This table gives lattice parameter a, density and electronic permittivity for 11 crystals of space group P3m1 that contain carbon. The values are not measured. They were calculated with PBEsol, using Quantum ESPRESSO.

\begin{tabular}{lrrr}
\hline
crystal & a (Å) & density (g/cm³) & electronic relative permittivity \\
\hline
GeSiC2 & 3.150 & 4.668 & 7.568 \\
Si3SnC4 & 3.198 & 4.470 & 7.795 \\
GeC5 & 2.766 & 4.823 & 7.348 \\
Si3GeC4 & 3.115 & 3.970 & 7.365 \\
SiC5 & 2.713 & 3.402 & 6.909 \\
SiC3 & 2.815 & 3.306 & 7.287 \\
Si4SnC5 & 3.174 & 4.239 & 7.652 \\
SiSnC2 & 3.320 & 5.429 & 8.347 \\
GeC & 3.224 & 5.912 & 8.021 \\
InSiCN & 3.246 & 5.612 & 7.291 \\
HfSiC2 & 3.354 & 7.390 & 11.918 \\
\hline
\end{tabular}

The highest electronic permittivity in the table belongs to HfSiC2 (11.918), and the lowest to SiC5 (6.909). When the crystals are compared by electronic permittivity, those with a higher electronic permittivity mostly also have a larger lattice parameter a. The tendency does not hold for GeSiC2 and InSiCN. For GeSiC2, the electronic permittivity is 7.568 and the lattice parameter a is 3.150 Å. For InSiCN, they are 7.291 and 3.246 Å. So GeSiC2 has the higher electronic permittivity but the smaller lattice parameter a.